### The substitution energy and distance to the site's neighbours of fluorine-doped crystals

For 12 fluorine-doped crystals, the substitution energy and distance to the site's neighbours given below were calculated with PET-MAD-S 1.6 using UPET.

```
crystal    crystal structure                                                                defect  substitution energy (eV)  mean distance to neighbours (Å)
Ti2N                I4_1/amd                                             F-doped, cell of 30 atoms                       1.2                           2.1735
Zr2NbN3                P-3m1                                             F-doped, cell of 24 atoms                       0.3                           2.4639
TaNbC                   C2/m  F-doped, +1.5% biaxial strain in the (11-20) plane, cell of 24 atoms                       0.3                           2.3302
ZrHfTiN3                P3m1                                             F-doped, cell of 24 atoms                       0.1                           2.3856
HfTi2N3                P-3m1                                             F-doped, cell of 24 atoms                      -0.1                           2.3268
HfWCN                   P3m1                                             F-doped, cell of 36 atoms                      -0.1                           2.3453
TiMo7N8                 P3m1                                             F-doped, cell of 32 atoms                      -0.5                           2.3582
HfTi3CN3              P4/mmm                                             F-doped, cell of 32 atoms                      -1.1                           2.3949
TaMoCN                   R3m                                             F-doped, cell of 28 atoms                      -1.1                           2.4970
SnPb2TeS2               P3m1                                             F-doped, cell of 24 atoms                      -1.7                           3.0162
InN                 wurtzite                                             F-doped, cell of 36 atoms                      -2.6                           2.3865
AcH2                fluorite                                             F-doped, cell of 48 atoms                      -5.0                           2.6297
```

F-doped Ti2N shows the highest substitution energy in the table (1.2 eV), while F-doped AcH2 shows the lowest substitution energy (-5.0 eV). On the whole, the substitution energy falls as the distance to the site's neighbours rises, though the trend admits exceptions. One departure from the trend concerns F-doped Zr2NbN3 and F-doped TiMo7N8. The distance to the site's neighbours is 2.4639 Å for F-doped Zr2NbN3 and 2.3582 Å for F-doped TiMo7N8, while the substitution energy is 0.3 eV and -0.5 eV respectively, so the substitution energy of F-doped Zr2NbN3 is higher. The mean substitution energy is -0.4 eV for the 9 crystals that contain nitrogen and -2.1 eV for all other crystals in the table. Defect energies are stated for neutral defects, with atoms exchanged against the pure elements.